Using the unnamed code with PBE, the minimum direct gap and surface energy were computed for 15 films with (10-10) faces. The table below summarises the results.

| crystal | crystal structure | film | minimum direct gap (eV) | surface energy (J/m²) |
|---|---|---|---|---|
| HgTe(10-10) | P3_221 | 17.8 Å | 0.80 | 0.17 |
| GaCuO2(10-10) | P6_3/mmc | 7.9 Å | 1.09 | 0.65 |
| AlN(10-10) | wurtzite | 5.4 Å | 2.64 | 1.97 |
| SiO2(10-10) | P3_121 | 15.9 Å | 2.48 | 2.35 |
| Cs2BrCl(10-10) | R-3m | 8.9 Å | 3.19 | 0.22 |
| MgZn3Cd2O6(10-10) | P31m | 10.2 Å | 1.12 | 0.72 |
| Na3LiI4(10-10) | R-3m | 6.5 Å | 1.91 | 0.19 |
| ZnS(10-10) | P6_3mc | 6.7 Å | 2.14 | 0.45 |
| GaAs(10-10) | wurtzite | 7.0 Å | 1.13 | 0.47 |
| CdS(10-10) | wurtzite | 14.6 Å | 1.36 | 0.32 |
| ZnO(10-10) | wurtzite | 5.7 Å | 1.32 | 0.76 |
| V2Tl4O7(10-10) | P-3m1 | 15.8 Å | 2.72 | 0.17 |
| LaCuO2(10-10) | R-3m | 6.7 Å | 0.21 | 1.11 |
| CdPbTe2(10-10) | R-3m | 5.2 Å | 0.67 | 0.20 |
| LiMgP(10-10) | P-62m | 5.7 Å | 0.40 | 0.92 |

The minimum direct gap and the surface energy did not appear to be related in any clear way for these crystals.